Calculated band gap, electron affinity and ionisation energy for films that contain oxygen

Here you will find 14 films that contain oxygen, each with its band gap, electron affinity and ionisation energy as calculated in VASP 6.6.1 at the optB86b-vdW level. Before these calculations, all structures had been relaxed with PBE.

| crystal | crystal structure | film | band gap (eV) | electron affinity (eV) | ionisation energy (eV) |
|---|---|---|---|---|---|
| GeO2(0001) | P3_221 | 7.7 Å | 2.5 | 5.88 | 8.4 |
| HfGeO4(100) | Cmmm | 9.8 Å | 0.6 | 7.33 | 7.9 |
| TiO2(100) | rutile | 11.6 Å | 2.0 | 5.77 | 7.8 |
| TiSiO4(010) | Pmn2_1 | 9.0 Å | 2.8 | 4.93 | 7.8 |
| In2Ge2O7(110) | C2/m | 10.6 Å | 1.5 | 6.11 | 7.6 |
| SiO2(100) | P4_12_12 | 12.7 Å | 2.2 | 5.20 | 7.4 |
| SiGeO4(100) | P2_1 | 13.2 Å | 1.1 | 6.01 | 7.1 |
| SnO2(001) | rutile | 9.7 Å | 0.5 | 6.24 | 6.7 |
| ZnBeO2(11-20) | P3m1 | 8.9 Å | 2.4 | 3.79 | 6.2 |
| MgAlInO4(11-20) | R3m | 8.3 Å | 1.7 | 4.16 | 5.9 |
| Ta2O5(010) | Pmmn | 13.1 Å | 1.0 | 4.79 | 5.8 |
| La2SO2(11-20) | P-3m1 | 10.2 Å | 2.3 | 2.07 | 4.3 |
| SrCuO2(001) | Cmcm | 8.0 Å | 0.6 | 3.61 | 4.2 |
| Y2O3(0001) | R-3c | 7.6 Å | 2.3 | 1.83 | 4.2 |

In general, where the ionisation energy is higher, the electron affinity is larger too, with some exceptions. It does not hold for TiSiO4(010) and SnO2(001). Here the crystal with the higher ionisation energy, TiSiO4(010) (7.8 eV against 6.7 eV), is also the one whose electron affinity is smaller (4.93 eV against 6.24 eV).